**Data for crystals of space group Fm-3m: Young's moduli**

The table below lists the Young's moduli of 7 crystals of space group Fm-3m, as I calculated them with HSE06 in VASP. The mean atomic mass is listed for reference and follows from the formula alone.

```
crystal    Young's modulus (GPa)  mean atomic mass (u)
Ca2SiGeO6                    368                 27.69
K2PtCl6                       19                 54.00
Cs2PtCl6                      14                 74.84
Ca2NbAlO6                    285                 29.60
Sr2TiSnO6                    268                 43.78
Rb2PtCl6                      17                 64.30
Ba2TiPbO6                    229                 62.57
```

Of the crystals listed, Ca2SiGeO6 has the highest Young's modulus (368 GPa) and Cs2PtCl6 the lowest Young's modulus (14 GPa). The mean atomic mass and the Young's modulus tend to move in opposite directions, with some exceptions. I note Ba2TiPbO6 and K2PtCl6 as one departure from the rule. The mean atomic mass of Ba2TiPbO6 (62.57 u) is higher than that of K2PtCl6 (54.00 u), and still its Young's modulus, 229 GPa, is higher than 19 GPa. For K2PtCl6 19 GPa, Rb2PtCl6 17 GPa, Cs2PtCl6 14 GPa, I find the Young's modulus falling with each step down the group. The 3 crystals that contain chlorine have a mean Young's modulus of 17 GPa, the others one of 288 GPa.